## A look at work function, density of states near the Fermi level and surface energy in films with (010) faces

What follows are the calculated work function, density of states near the Fermi level and surface energy of 12 films with (010) faces. The method was PBEsol, and the program was VASP.

```
crystal,crystal structure,film,work function (eV),DOS within 0.2 eV of the Fermi level (states/eV per atom),surface energy (J/m²)
Al3Ga2(010),Immm,10.3 Å,4.26,0.5,0.841
Zr4CN(010),Cmmm,11.5 Å,3.23,0.8,2.096
FeCoNi(010),Imm2,3.5 Å,4.75,1.5,2.764
NbW2Mo2(010),Fmm2,9.0 Å,4.73,0.8,3.178
W3MoSi8(010),Immm,7.8 Å,4.51,0.5,2.708
PtGe(010),Pnma,7.4 Å,4.82,0.4,1.385
CoNiSiGe(010),Pmc2_1,17.5 Å,4.39,0.4,2.216
Al2CoPt(010),Pmc2_1,20.6 Å,4.89,0.7,2.178
ZrHf2Ti2N5(010),Imm2,8.8 Å,2.39,0.5,1.601
Ta2W3Mo(010),Cmm2,4.5 Å,4.69,1.1,3.122
HfTi3N4(010),C2/m,4.6 Å,3.33,0.6,3.135
NiPdSi2(010),P2_1/m,8.5 Å,4.80,0.4,1.841
```

The work function spans a range from 2.39 eV for ZrHf2Ti2N5(010) to 4.89 eV for Al2CoPt(010). Sorting the crystals by surface energy does not sort them by work function in any recognisable way. Take Ta2W3Mo(010) and HfTi3N4(010). Their surface energy is almost equal, at 3.122 J/m² and 3.135 J/m². Yet the work function is 4.69 eV for one and 3.33 eV for the other.